The table lists density, mean nearest-neighbour distance and formation energy for 13 crystals that contain nitrogen, calculated with PBE in VASP. Whether every crystal here can actually be made is not settled by calculations of this kind. Some are known only on paper.

| crystal | structure | density (g/cm³) | mean nearest-neighbour distance (Å) | formation energy (eV/atom) |
|---|---|---|---|---|
| Hf8Al2C3N3 | P3m1 | 11.4 | 2.355 | -1.181 |
| Sr2LaTaN4 | C2/m | 7.2 | 2.304 | -1.028 |
| YSc2In2N5 | Imm2 | 6.2 | 2.295 | -0.935 |
| Ti4Mo2CN | P-3m1 | 6.3 | 2.290 | -0.610 |
| HfTaNb2N4 | P4mm | 11.3 | 2.211 | -1.166 |
| NbMo3N4 | P-6m2 | 8.8 | 2.189 | -0.567 |
| AlIn5As2N4 | Cm | 6.0 | 2.187 | -0.013 |
| CdGeSbN | P3m1 | 5.8 | 2.178 | 0.275 |
| TiTa2CN2 | Cm | 10.9 | 2.091 | -0.902 |
| NbAlN | P31m | 6.0 | 2.067 | -0.548 |
| Y2Al2GaInN6 | P1 | 5.0 | 1.998 | -0.994 |
| Li2AlCuN2 | Pmn2_1 | 3.8 | 1.949 | -0.458 |
| B4PN3 | Pm-3m | 3.5 | 1.912 | 1.138 |

As a rule, though not without exceptions, a crystal with a higher density has a lower formation energy. NbMo3N4 and Y2Al2GaInN6 run against this: NbMo3N4 has the higher density (8.8 g/cm³ against 5.0 g/cm³), yet its formation energy is higher, -0.567 eV/atom against -0.994 eV/atom. A further exception: CdGeSbN has the higher density (5.8 g/cm³ against 3.8 g/cm³), yet its formation energy is higher than that of Li2AlCuN2 (0.275 eV/atom against -0.458 eV/atom). Of all entries, B4PN3 has the highest formation energy at 1.138 eV/atom, while Hf8Al2C3N3 has the lowest at -1.181 eV/atom. The mean formation energy is -1.032 eV/atom among the 3 crystals that contain tantalum and -0.389 eV/atom among the rest.